**Point defects in crystals that contain zirconium: maximum gap near the Fermi level and maximum atomic spin moment**

Below are the maximum gap near the Fermi level and maximum atomic spin moment for 7 point defects in crystals that contain zirconium. All values were calculated with LDA using SIESTA. Structures were not relaxed with the method used here but earlier, with PBE.

```
crystal    crystal structure                                      defect  max. gap near the Fermi level (eV)  max. spin moment of an atom (μB)
BaZrO3                I4/mcm                Zr vacancy, cell of 29 atoms                                2.76                               0.5
ZrHfO4                 P-4m2                Hf vacancy, cell of 23 atoms                                3.05                               0.7
ZrO2                  rutile                Zr vacancy, cell of 23 atoms                                3.10                               0.7
ZrHfGe2O8                I-4  Ge vacancy (site 1 of 2), cell of 23 atoms                                3.24                               0.7
Zr3HfO8                P-4m2  Zr vacancy (site 1 of 2), cell of 47 atoms                                3.38                               0.6
ZrHf3O8                 Pmm2  Hf vacancy (site 1 of 2), cell of 23 atoms                                3.50                               0.7
ZrHfSi2O8              I-4m2                   B-doped, cell of 48 atoms                                4.15                               0.2
```

Looking at the maximum gap near the Fermi level column, the largest value belongs to B-doped ZrHfSi2O8 (4.15 eV) and the smallest to the Zr vacancy in BaZrO3 (2.76 eV). The maximum atomic spin moment and the maximum gap near the Fermi level show no clear relation in this table.